Calculations with PBEsol, run in VASP 6.6.1, gave the elastic constant C33, Poisson's ratio, effective electron mass and elastic constant C11 of 11 crystals that contain silver, which are listed in the table.

| crystal | C33 (GPa) | Poisson's ratio | electron mass (mₑ) | C11 (GPa) |
|---|---|---|---|---|
| Sc2AgAsSe2 (I-4m2) | 55.2 | 0.444 | 1.08 | 73.7 |
| Cs2TiAg2Se4 (P4_2/mcm) | 35.7 | 0.273 | 0.89 | 53.3 |
| AgPN2 (I-42d) | 275.1 | 0.315 | 0.46 | 300.4 |
| Hf2AgN3 (R-3m) | 385.2 | 0.375 | 0.44 | 316.3 |
| ZnAgPS4 (I-4) | 60.7 | 0.310 | 0.36 | 57.9 |
| Al2CuAgS4 (I-42m) | 104.7 | 0.354 | 0.21 | 106.8 |
| AlAgS2 (I-42d) | 88.6 | 0.370 | 0.21 | 95.5 |
| Ag2ICl (P3m1) | 41.8 | 0.439 | 0.21 | 41.8 |
| LiAgH2 (R-3m) | 104.3 | 0.290 | 0.14 | 71.9 |
| AgGaS2 (I-42d) | 85.5 | 0.363 | 0.13 | 94.2 |
| Al2AgAsSe2 (I-4m2) | 90.0 | 0.343 | 0.13 | 105.3 |

- The elastic constant C33 ranged from 35.7 GPa for Cs2TiAg2Se4 to 385.2 GPa for Hf2AgN3, so these two crystals had the lowest and the highest elastic constant C33 in the set.
- The elastic constant C11 and the elastic constant C33 mostly rose together: crystals with a higher elastic constant C11 generally showed a higher elastic constant C33.
- Against this tendency, AlAgS2 had a higher elastic constant C11 than LiAgH2 (95.5 GPa against 71.9 GPa) but an elastic constant C33 that was lower (88.6 GPa against 104.3 GPa).